# Table of minimum direct gaps for crystals that contain indium

Here we look at 16 crystals that contain indium. The table shows their minimum direct gaps. We calculated these values with optB88-vdW, using SIESTA. Before these calculations, the structures were relaxed. The method used for that step was PBE+D3(BJ). The mean atomic mass is not a calculated result. It follows directly from the chemical formula.

| crystal | structure | mean atomic mass (u) | minimum direct gap (eV) |
|---|---|---|---|
| InB7N8 | Cmm2 | 19 | 2.858 |
| Ga3InS4 | P3m1 | 57 | 1.163 |
| InBiTeSe2 | R3m | 122 | 1.128 |
| GaInSeS | P-6m2 | 74 | 0.549 |
| GaInSeS | R3m | 74 | 0.548 |
| GaInSeS | P3m1 | 74 | 0.536 |
| In2SeS | R3m | 85 | 0.496 |
| Ga3InSe4 | P3m1 | 80 | 0.482 |
| In2SeS | Cm | 85 | 0.465 |
| In3Se2S | Cm | 89 | 0.439 |
| GaInSe2 | P6_3mc | 86 | 0.370 |
| GaInSe2 | R3m | 86 | 0.306 |
| GaInTeSe | P3m1 | 98 | 0.259 |
| Ga3InTe4 | P3m1 | 104 | 0.221 |
| In8Te2Se3S3 | P3m1 | 94 | 0.201 |
| In4TeSeS2 | P3m1 | 91 | 0.179 |

Which crystal has the largest minimum direct gap? The answer is InB7N8, with 2.858 eV. The smallest minimum direct gap is found for In4TeSeS2, with 0.179 eV. A pattern appears when we sort by mean atomic mass. As the mean atomic mass becomes higher, the minimum direct gap mostly becomes smaller. Some crystals may break the pattern. Be careful with this trend. For InBiTeSe2, the mean atomic mass is 122 u and the minimum direct gap is 1.128 eV. For GaInSe2 (P6_3mc), the mean atomic mass is 86 u and the minimum direct gap is 0.370 eV. Here the higher mean atomic mass comes with a minimum direct gap that is larger. In Ga3InS4 1.163 eV, Ga3InSe4 0.482 eV, Ga3InTe4 0.221 eV, the other elements stay the same. Only one element moves down a group. The minimum direct gap goes down at every step of this series. Some crystals contain selenium. There are 13 of them. On average, their minimum direct gap is 0.458 eV. For the others, the average is 1.414 eV.